# Mean nearest-neighbour distance and density, crystals that contain ruthenium

The mean nearest-neighbour distance and density of 18 crystals that contain ruthenium were calculated with PBE, using Quantum ESPRESSO 7.5, and are given in the table.

```
crystal	structure	mean nearest-neighbour distance (Å)	density (g/cm³)
RuS2	Pa-3	2.27	6.09
Sr2RuSnO6	P4/mmm	2.17	6.18
KLaRu2O6	Amm2	2.10	6.32
Al3Cu3Ru2	P-6m2	2.46	6.73
TiRuW2O8	P2/m	1.96	8.03
Zr2RuN3	P-3m1	2.22	8.04
ZrRuP	P-62m	2.55	8.05
Ru7Si4	P-6m2	2.43	8.63
ZrRuC	P-62m	2.38	8.89
RuBiO3	R3c	2.13	9.64
GaRu	CsCl type	2.62	10.20
NiPtRu2Ge4	Pm	2.45	10.25
Ru11Mo	Pmm2	2.66	12.02
TaNbRu2	I4/mmm	2.76	12.35
TaCoRuMo	Pmmm	2.69	12.54
Hf2NiRu	P4/mmm	2.78	12.90
CoRuWMo	Pmmm	2.69	13.07
NiCuIrRu	Pmm2	2.57	13.34
```

A higher density generally goes with a larger mean nearest-neighbour distance here, though not in every case. One exception: the density of RuBiO3 is higher than that of Al3Cu3Ru2, 9.64 g/cm³ against 6.73 g/cm³, yet its mean nearest-neighbour distance, 2.13 Å, is smaller than 2.46 Å.